The table below lists the mean nearest-neighbour distance and electron–phonon coupling constant of 12 crystals that contain tin, all calculated with r2SCAN in the unnamed plane-wave code.

| crystal | structure | mean nearest-neighbour distance (Å) | electron–phonon coupling λ |
|---|---|---|---|
| Y3Mg2Sn | P-3m1 | 3.19 | 0.23 |
| ScHfSn | P4/nmm | 3.01 | 0.26 |
| InAg6Sn | Fm-3m | 2.97 | 0.40 |
| Au7Sn | Fm-3m | 2.95 | 0.45 |
| InAu2Sn | P-6m2 | 2.83 | 0.48 |
| NiAuSn4 | P4/mmm | 2.76 | 0.50 |
| IrSn2 | fluorite | 2.76 | 0.48 |
| CoAuSn4 | P4/mmm | 2.73 | 0.35 |
| Cu2SnSb | P-6m2 | 2.62 | 0.45 |
| Cu4AgSn | F-43m | 2.61 | 0.48 |
| CoSn | P6/mmm | 2.59 | 0.15 |
| NiAuPdSn | P3m1 | 2.52 | 0.35 |

Of all the crystals in the table, NiAuSn4 has the largest electron–phonon coupling constant, 0.50, and CoSn the smallest, 0.15. For these crystals, the electron–phonon coupling constant does not rise or fall in any regular way with the mean nearest-neighbour distance. The mean nearest-neighbour distance hardly differs between Cu4AgSn (2.61 Å) and CoSn (2.59 Å). Their electron–phonon coupling constants, however, are quite different, 0.48 against 0.15.